Table of formation energy, net spin moment per atom outside the frozen 4f shells and volume per atom for crystals of space group R-3m

The following table covers 11 crystals of space group R-3m. The formation energy, net spin moment per atom outside the frozen 4f shells and volume per atom given there were calculated in VASP with PBE.

| crystal | formation energy (eV/atom) | net moment per atom, without frozen 4f (μB) | volume per atom (Å³) |
|---|---|---|---|
| Nd2Fe15Co2 | 0.047 | 2.03 | 13.8 |
| Tm2Ga2Fe15C3 | −0.139 | 1.34 | 12.2 |
| Tm2Al2Co15 | −0.183 | 1.03 | 12.7 |
| Ho2Mn6Fe11 | 0.010 | 0.78 | 12.7 |
| Tm2V6Mn2Fe9 | −0.030 | 0.43 | 13.4 |
| HoCo12B6 | −0.351 | 0.37 | 9.9 |
| NdCo12B6 | −0.347 | 0.37 | 10.0 |
| NdMg2Ni9 | −0.251 | 0.18 | 13.5 |
| Dy2Al12Co5 | −0.408 | 0.15 | 15.4 |
| Sm2Cr17C3 | 0.042 | 0.00 | 12.7 |
| DyFe12C6 | 0.007 | 0.00 | 9.4 |

There is no evident connection between the formation energy and the net spin moment per atom outside the frozen 4f shells among these crystals. At 0.047 eV/atom, the formation energy of Nd2Fe15Co2 is the highest in the table. That of Dy2Al12Co5, at −0.408 eV/atom, is the lowest.